For 6 crystals of three elements we calculated the Poisson's ratio, longitudinal speed of sound and transverse speed of sound with PBE0 in the unnamed code, and the results are gathered in the table below. While the other values are calculated, the mean atomic mass is read off from the composition given by the formula.

```
crystal                Poisson's ratio  longitudinal speed of sound (km/s)  transverse speed of sound (km/s)  mean atomic mass (u)
ZrNiGe (half-Heusler)            0.250                               6.106                             3.526                 74.18
TiNiGe (half-Heusler)            0.257                               6.595                             3.771                 59.73
Hf3TiO8 (Immm)                   0.291                               6.778                             3.679                 59.28
HfTiO4 (I4_1md)                  0.295                               7.303                             3.938                 48.39
CaPbO3 (R-3)                     0.316                               5.243                             2.719                 59.05
InSbF6 (R-3)                     0.329                               1.923                             0.972                 43.82
```

InSbF6 shows the highest Poisson's ratio in this set, 0.329, and ZrNiGe the lowest, 0.250. There is a general tendency for the mean atomic mass to be lower in crystals whose Poisson's ratio is higher, with some exceptions. The tendency does not hold for CaPbO3 and HfTiO4. Although the Poisson's ratio of CaPbO3 is higher (0.316 against 0.295), its mean atomic mass is higher than that of HfTiO4 (59.05 u against 48.39 u).